**Calculated Fermi velocity, formation energy and density of crystals that contain zirconium**

Listed here are 6 crystals that contain zirconium with their Fermi velocity, formation energy and density, all calculated with WC using SIESTA.

| crystal | mean Fermi velocity (×10⁵ m/s) | formation energy (eV/atom) | density (g/cm³) |
|---|---|---|---|
| YZrHf2 (Pmm2) | 2.819 | 0.086 | 9.46 |
| ZrVC2 (R-3m) | 4.074 | -0.680 | 6.44 |
| ZrAs (zinc blende) | 4.361 | -0.406 | 5.11 |
| ZrNiSi2 (P4/mmm) | 4.746 | -0.531 | 6.03 |
| ZrRh (CsCl type) | 5.574 | -0.777 | 9.26 |
| ZrAs (rock salt) | 7.430 | -1.171 | 6.93 |

Where the Fermi velocity is higher, the formation energy is generally lower. ZrAs (zinc blende) is an exception: its Fermi velocity is higher than that of ZrVC2 (4.361 ×10⁵ m/s against 4.074 ×10⁵ m/s), yet its formation energy is higher (-0.406 eV/atom against -0.680 eV/atom).